Crystals that contain tin: formation energy, mean nearest-neighbour distance and minimum direct gap

This table contains calculated values of the formation energy, mean nearest-neighbour distance and minimum direct gap for 18 crystals that contain tin. The calculations were made with WC in GPAW.

| crystal | structure | formation energy (eV/atom) | mean nearest-neighbour distance (Å) | minimum direct gap (eV) |
|---|---|---|---|---|
| HfSnO4 | P-4m2 | -2.56 | 2.04 | 2.026 |
| SnF3 | Fm-3m | -2.40 | 2.03 | 3.231 |
| Ti2SnPbO6 | P4mm | -2.35 | 1.97 | 2.112 |
| CaSnO3 | cubic perovskite | -2.17 | 2.17 | 2.794 |
| SnSiO4 | Cmmm | -2.11 | 1.84 | 2.138 |
| SnSiO4 | P-4m2 | -1.79 | 1.84 | 1.821 |
| SnO2 | I4_1/amd | -1.67 | 2.06 | 1.978 |
| SiSn6O8 | F-43m | -1.60 | 1.95 | 1.601 |
| GeSnO4 | P-4m2 | -1.47 | 1.93 | 0.865 |
| GeSnO3 | cubic perovskite | -1.07 | 2.17 | 2.397 |
| NbRhSn | half-Heusler | -0.52 | 2.66 | 0.906 |
| SnS2 | Fd-3m | -0.44 | 2.57 | 1.159 |
| KSnSb | P6_3mc | -0.33 | 3.10 | 0.373 |
| CdSnSe2 | P-4m2 | -0.29 | 2.71 | 0.588 |
| Be2GeSnAs4 | I-4 | -0.16 | 2.32 | 0.830 |
| Si5SnC6 | P31m | -0.06 | 1.91 | 2.325 |
| SiSn | P3m1 | 0.12 | 2.52 | 0.439 |
| Sn3N4 | I-43d | 0.23 | 2.05 | 0.292 |

SnF3 has the largest minimum direct gap of the table, 3.231 eV, and Sn3N4 the smallest, 0.292 eV. The formation energy mostly decreases as the minimum direct gap increases. This does not hold for Si5SnC6 and GeSnO4. The minimum direct gap of Si5SnC6 is larger, 2.325 eV against 0.865 eV, while its formation energy is higher, -0.06 eV/atom against -1.47 eV/atom. Crystals that contain oxygen, 9 in number, have a mean minimum direct gap of 1.970 eV. For the others the mean is 1.127 eV.